# Calculated maximum gap near the Fermi level and maximum atomic spin moment for point defects in crystals that contain zinc

This table covers 10 point defects in crystals that contain zinc. The columns give maximum gap near the Fermi level and maximum atomic spin moment, calculated with r2SCANh using VASP 6.6.1. Before these calculations, the structures had been relaxed with r2SCAN.

| crystal | crystal structure | defect | max. gap near the Fermi level (eV) | max. spin moment of an atom (μB) |
|---|---|---|---|---|
| Sr4MgZnN4 | Cmmm | Sr vacancy (site 2 of 2), cell of 29 atoms | 0.3 | 0.5 |
| ZnGeP2 | P-4m2 | Zn vacancy, cell of 31 atoms | 0.6 | 0.0 |
| Zn2Ni3O8 | P6_3mc | Zn vacancy (4-fold site), cell of 25 atoms | 0.7 | 0.5 |
| Zn2BeS3 | P3m1 | 25% In | 0.7 | 0.2 |
| ZnCdO2 | P3m1 | Cd vacancy (site 1 of 3), cell of 35 atoms | 0.8 | 0.4 |
| Cu2ZnSnSe4 | I-4 | Mo-doped, cell of 32 atoms | 1.0 | 1.7 |
| ZnO | wurtzite | Ag-doped, cell of 36 atoms | 1.3 | 0.3 |
| Zn4GeSnO8 | F-43m | Sn-on-Zn antisite, cell of 28 atoms | 1.5 | 0.0 |
| ZnAg2I4 | Pmn2_1 | Bi-doped, cell of 28 atoms | 1.6 | 0.4 |
| Zn2BeCd3S6 | P3m1 | Bi-doped, cell of 36 atoms | 1.7 | 0.3 |

Between the maximum gap near the Fermi level and the maximum atomic spin moment, this table shows no clear connection. The largest maximum gap near the Fermi level belongs to Bi-doped Zn2BeCd3S6. The smallest belongs to the Sr vacancy in Sr4MgZnN4.